# A table of maximum zone-centre phonon frequency without LO shift and bulk modulus for crystals of three elements

The table lists the maximum zone-centre phonon frequency without LO shift and bulk modulus of 8 crystals of three elements, calculated with PET-MAD-S 1.6+D3(BJ) in UPET.

| crystal | max. phonon at Γ, no LO shift (cm⁻¹) | bulk modulus (GPa) |
|---|---|---|
| KCoO2 (R-3m) | 561.55 | 145.8 |
| Al2InF9 (P4/mmm) | 870.29 | 117.7 |
| Ga3In2P5 (C2) | 371.74 | 75.2 |
| AlIn6As7 (R3m) | 367.93 | 59.8 |
| Cd7Se2S5 (R3m) | 302.01 | 58.9 |
| Ca4CBr4 (I4/mmm) | 372.37 | 46.5 |
| GaInS2 (Pm) | 351.74 | 34.9 |
| KAgTe (P4/nmm) | 139.77 | 28.9 |

As a tendency, the maximum zone-centre phonon frequency without LO shift increases with the bulk modulus, so crystals with a higher bulk modulus mostly show a higher maximum zone-centre phonon frequency without LO shift. AlIn6As7 and Ca4CBr4 break the pattern. The bulk modulus is 59.8 GPa for AlIn6As7 and 46.5 GPa for Ca4CBr4, yet the maximum zone-centre phonon frequency without LO shift of AlIn6As7, 367.93 cm⁻¹, is lower than the 372.37 cm⁻¹ of Ca4CBr4. Among these crystals, the bulk modulus is highest for KCoO2 (145.8 GPa) and lowest for KAgTe (28.9 GPa).